Table lists 9 crystals of space group P-6m2 with Young's modulus and volume per atom, calculated with PBEsol in VASP.

| crystal | Young's modulus (GPa) | volume per atom (Å³) |
|---|---|---|
| RbSr2AsI2 | 33 | 38.162 |
| Pb3Te2Se | 54 | 31.987 |
| MgHgSe2 | 35 | 26.415 |
| MgCdSe2 | 41 | 25.825 |
| MgZnSe2 | 48 | 23.198 |
| Sr2NiCuP2 | 120 | 19.752 |
| InCu2Sn | 87 | 18.152 |
| Fe2SbTe | 178 | 16.826 |
| OsRe7 | 526 | 14.464 |

The highest Young's modulus belongs to OsRe7 (526 GPa) and the lowest to RbSr2AsI2 (33 GPa). Crystals with a higher Young's modulus mostly have a smaller volume per atom.

Pb3Te2Se and MgCdSe2 go against the trend. Young's modulus: 54 GPa and 41 GPa. Volume per atom: 31.987 Å³ and 25.825 Å³, so the volume per atom of Pb3Te2Se is larger. The 4 crystals that contain selenium average 44 GPa in Young's modulus. The others average 189 GPa.